Calculated surface energy and mean nearest-neighbour distance for films with (100) faces that contain silicon

For 10 films with (100) faces that contain silicon, surface energy and mean nearest-neighbour distance were calculated with SevenNet-l3i5 in SevenNet 0.13.0. The table sums up what came out.

```
crystal          crystal structure    film  surface energy (J/m²)  mean nearest-neighbour distance (Å)
HfSi(100)                     Pnma   6.9 Å                   2.28                                 2.57
YRu2Si2(100)                I4/mmm   6.2 Å                   2.16                                 2.47
YFe2Si2(100)                I4/mmm   5.9 Å                   1.97                                 2.35
NbWSi4(100)                   C2/m  12.1 Å                   1.61                                 2.63
Ru2SiGe(100)                  P2_1   4.8 Å                   1.53                                 2.46
ThPt2Si2(100)               P4/nmm   4.3 Å                   1.27                                 2.56
SiO2(100)                   rutile   8.5 Å                   1.03                                 1.74
TaMoSi2Ge2(100)               C2/m   8.1 Å                   0.90                                 2.65
NbWSi2Ge2(100)                C2/m   4.1 Å                   0.85                                 2.62
Cd2SiSnP4(100)                 I-4  11.5 Å                   0.65                                 2.37
```

There is no obvious pattern connecting surface energy with mean nearest-neighbour distance in the table. TaMoSi2Ge2(100) comes out on top for mean nearest-neighbour distance with 2.65 Å, while SiO2(100) sits at the bottom with 1.74 Å.